Crystals of space group I4/mmm: elastic constant C44, Young's modulus, elastic constant C13 and minimum direct gap

We calculated elastic constant C44, Young's modulus, elastic constant C13 and minimum direct gap for 13 crystals of space group I4/mmm with PBEsol, using GPAW, and put the results in the table below.

```
crystal	C44 (GPa)	Young's modulus (GPa)	C13 (GPa)	minimum direct gap (eV)
Ag3IBr2	8	33.57	38	2.413
Cu2CN2	16	69.03	113	1.246
Ba4Bi2O	17	52.34	20	0.467
Ba4Sb2O	18	55.55	21	0.528
Bi2SeO2	19	92.60	48	1.448
SrCa2F6	31	98.35	49	7.129
Li6SeS2	31	72.76	21	3.291
Ca4As2O	38	105.79	30	1.358
Ca4P2O	41	113.19	32	1.409
Ba2TiO4	44	152.58	69	1.972
Y2InN3	110	271.28	101	0.716
Y2AlN3	124	291.19	96	0.552
YSc2InN4	127	301.26	119	0.622
```

In most cases, a crystal with a higher Young's modulus also has a higher elastic constant C44. Cu2CN2 and Ba4Bi2O don't follow the trend. The Young's modulus of Cu2CN2 is 69.03 GPa, that of Ba4Bi2O 52.34 GPa, yet Cu2CN2 has the lower elastic constant C44: 16 GPa against 17 GPa. The highest elastic constant C44 in the table belongs to YSc2InN4, at 127 GPa, and the lowest to Ag3IBr2, at 8 GPa.